## Density and mean nearest-neighbour distance in a set of crystals with the antifluorite structure

Below are the density and mean nearest-neighbour distance of 14 crystals with the antifluorite structure. They were calculated with PET-OMat-S. The program was UPET. The column for mean atomic mass needs no calculation. It is taken from the chemical formula.

```
crystal  density (g/cm³)  mean atomic mass (u)  mean nearest-neighbour distance (Å)
Pt2Si             14.748                 139.4                                 2.48
Zn2Pt             10.121                 108.6                                 2.59
Zn2Au              9.522                 109.2                                 2.65
Al2W               6.948                  79.3                                 2.64
Cu2Se              6.918                  68.7                                 2.52
Ga2Cu              6.805                  67.7                                 2.52
Zn2Si              5.115                  52.9                                 2.56
Ba2Si              3.872                 100.9                                 3.48
Li2Sn              3.139                  44.2                                 2.83
Rb2Te              3.114                  99.5                                 3.73
Rb2Se              3.094                  83.3                                 3.52
Ca2C               2.489                  30.7                                 2.71
K2Te               2.447                  68.6                                 3.57
K2O                2.292                  31.4                                 2.81
```

The largest mean nearest-neighbour distance belongs to Rb2Te. The smallest mean nearest-neighbour distance belongs to Pt2Si. Crystals with a higher density mostly have a smaller mean nearest-neighbour distance.

Compare Rb2Te with K2O. The density is higher for Rb2Te (3.114 g/cm³ against 2.292 g/cm³). The mean nearest-neighbour distance is larger for Rb2Te (3.73 Å against 2.81 Å). This runs against the tendency. Li2Sn and Rb2Se have nearly the same density, 3.139 g/cm³ and 3.094 g/cm³. Their mean nearest-neighbour distance differs clearly, with 2.83 Å against 3.52 Å.